# Data set of crystals that contain hafnium with formation energy and Young's modulus

With PET-OMAD-S in UPET, the formation energy and Young's modulus were calculated for 10 crystals that contain hafnium. The table collects the results.

| crystal | formation energy (eV/atom) | Young's modulus (GPa) |
|---|---|---|
| ZrHf3Ta2N6 (C2) | -1.7196 | 370.3 |
| HfGeN2 (P4/mmm) | -0.7237 | 253.8 |
| Hf2AlRu3 (P-3m1) | -0.7688 | 253.1 |
| HfTaSi4 (Amm2) | -0.5338 | 207.9 |
| HfNb3N4 (P-6m2) | -1.4688 | 385.8 |
| Zr2HfTiSi3Ge (Pm) | -0.8973 | 212.5 |
| HfTiSiGe (Pmm2) | -0.5336 | 125.0 |
| HfTaNb2N4 (P2/m) | -1.3574 | 400.2 |
| HfMo2CN2 (P3m1) | -0.6338 | 267.2 |
| HfGaHg (P-6m2) | -0.2176 | 109.9 |

The highest formation energy in the table belongs to HfGaHg, at -0.2176 eV/atom, and the lowest to ZrHf3Ta2N6, at -1.7196 eV/atom. Crystals with a higher Young's modulus mostly have a lower formation energy, though not every pair follows this. Against this tendency, HfMo2CN2 has a higher Young's modulus than Zr2HfTiSi3Ge (267.2 GPa against 212.5 GPa) but a higher formation energy (-0.6338 eV/atom against -0.8973 eV/atom). Averaged over the 5 crystals that contain nitrogen, the formation energy is -1.1807 eV/atom, against -0.5902 eV/atom for the rest.